### Computed work function, density of states near the Fermi level and mean nearest-neighbour distance, films that contain aluminium

The data set covers 14 films that contain aluminium. Their work function, density of states near the Fermi level and mean nearest-neighbour distance are computed values, from PBEsol calculations run in VASP 6.6.1.

| crystal | crystal structure | film | work function (eV) | DOS within 0.2 eV of the Fermi level (states/eV per atom) | mean nearest-neighbour distance (Å) |
|---|---|---|---|---|---|
| AlCu(110) | P4/mmm | 11.8 Å | 4.6 | 0.340 | 2.562 |
| MgAl2Cu(001) | – | 14 Å, Al at the surface | 4.3 | 0.357 | 2.526 |
| Zn2Al3(001) | Immm | 21.2 Å | 4.2 | 0.362 | 2.765 |
| ZnAlCu3(001) | – | 8 Å, Zn at the surface | 4.3 | 0.365 | 2.453 |
| Al3CuAg(11-20) | P3m1 | 4.2 Å | 4.5 | 0.372 | 2.552 |
| Nb3Al8(100) | C2/m | 13.8 Å | 4.0 | 0.395 | 2.696 |
| Al3Ag(010) | R-3m | 5.8 Å | 4.2 | 0.396 | 2.711 |
| AlSb(110) | – | 8 Å, Sb at the surface | 4.9 | 0.404 | 2.740 |
| Al6Ag(11-20) | R-3 | 11.3 Å | 4.2 | 0.405 | 2.765 |
| NbAl2Ru3(010) | Cmmm | 6.4 Å | 4.7 | 0.532 | 2.607 |
| MnAlNi2(110) | Heusler | 8.1 Å | 4.8 | 0.647 | 2.426 |
| Al4RuMo(100) | Cmmm | 4.5 Å | 4.5 | 0.889 | 2.587 |
| NbAl2Ru(100) | I-4m2 | 3.9 Å | 4.0 | 0.967 | 2.558 |
| LuAlNiRe(110) | F-43m | 6.7 Å | 3.9 | 1.001 | 2.605 |

LuAlNiRe(110) has the highest density of states near the Fermi level of all entries, at 1.001 states/eV per atom. At the other end is AlCu(110), with 0.340 states/eV per atom. Within this table, work function and density of states near the Fermi level show no clear relationship.